For 7 films with (100) faces, the table reports the surface energy and density of states near the Fermi level as calculated with PBEsol in GPAW 26.7.0.

\begin{tabular}{lrrrr}
\hline
crystal & crystal structure & film & surface energy (J/m²) & DOS within 0.2 eV of the Fermi level (states/eV per atom) \\
\hline
WSiGe(100) & P4/nmm & 6.5 Å & 2.58 & 0.72 \\
TiMoSi2(100) & Imm2 & 4.6 Å & 2.29 & 0.64 \\
ZrHfSiGe(100) & Pmn2\_1 & 3.8 Å & 1.94 & 0.66 \\
TiAg(100) & P4/nmm & 5.7 Å & 1.85 & 1.10 \\
CoNiSi4(100) & Pmmn & 5.7 Å & 1.84 & 0.50 \\
Pd2SiGe(100) & Pmn2\_1 & 5.1 Å & 1.39 & 0.38 \\
NbVO4(100) & I-4m2 & 3.9 Å & 0.63 & 0.47 \\
\hline
\end{tabular}

WSiGe(100) shows the highest surface energy in the table, at 2.58 J/m², while NbVO4(100) shows the lowest surface energy, at 0.63 J/m². The table shows a tendency for the surface energy to be higher when the density of states near the Fermi level is higher. Against the trend, the surface energy of TiAg(100) is lower than that of TiMoSi2(100), 1.85 J/m² against 2.29 J/m², although its density of states near the Fermi level is higher, 1.10 states/eV per atom against 0.64 states/eV per atom.